# Computed lattice parameter c and density for crystals of space group P2_1/m that contain nitrogen

For 13 crystals of space group P2_1/m that contain nitrogen we calculated the lattice parameter c and density with PET-MAD-S 1.6, using UPET 0.3.1. The results are collected in the table below.

```
crystal,c (Å),density (g/cm³)
Si2GeN4,7.76,3.988
Zr2TiN3,7.78,6.660
Ge2SiN4,7.89,4.680
Zr2HfN3,7.93,9.297
HfSiGeN4,8.08,6.135
HfGe2N4,8.22,6.610
Ge2SnN4,8.34,5.524
GeSn2N4,8.64,5.691
Hf2GeN4,8.66,7.855
Zr2N2O,8.72,5.883
Ba2ZnAsN,9.21,5.480
Sc3AlN4,10.27,4.293
Sc2GaInN4,10.49,6.142
```

Of the crystals considered, Sc2GaInN4 has the largest lattice parameter c, at 10.49 Å, whereas Si2GeN4, at 7.76 Å, has the smallest. No clear relationship between the lattice parameter c and the density is apparent in this table. Si2GeN4 and Zr2TiN3 have almost the same lattice parameter c (7.76 Å and 7.78 Å) but clearly different values of the density (3.988 g/cm³ and 6.660 g/cm³).